# Table: band gaps of crystals that contain indium

For 6 crystals that contain indium, we calculated the band gaps with WC, using Elk 10.4.9. The results are collected in the following table. The atomic positions and cell shapes were relaxed with PBE+D3(BJ) first. Keep in mind that the mean atomic mass comes from the chemical formula, not from the calculations.

\begin{tabular}{lrrr}
\hline
crystal & structure & band gap (eV) & mean atomic mass (u) \\
\hline
LiInNCl & R3m & 1.022 & 43 \\
GaInS2 & R3m & 0.798 & 62 \\
InS & C2/m & 0.644 & 73 \\
GaInSe2 & R3m & 0.240 & 86 \\
In2Se3 & R-3m & 0.000 & 93 \\
In2Se3 & P3m1 & 0.000 & 93 \\
\hline
\end{tabular}

If you take only the 3 crystals that contain selenium, the mean band gap is 0.080 eV, compared with 0.821 eV for the rest. With WC, calculated band gaps tend to come out smaller than measured ones.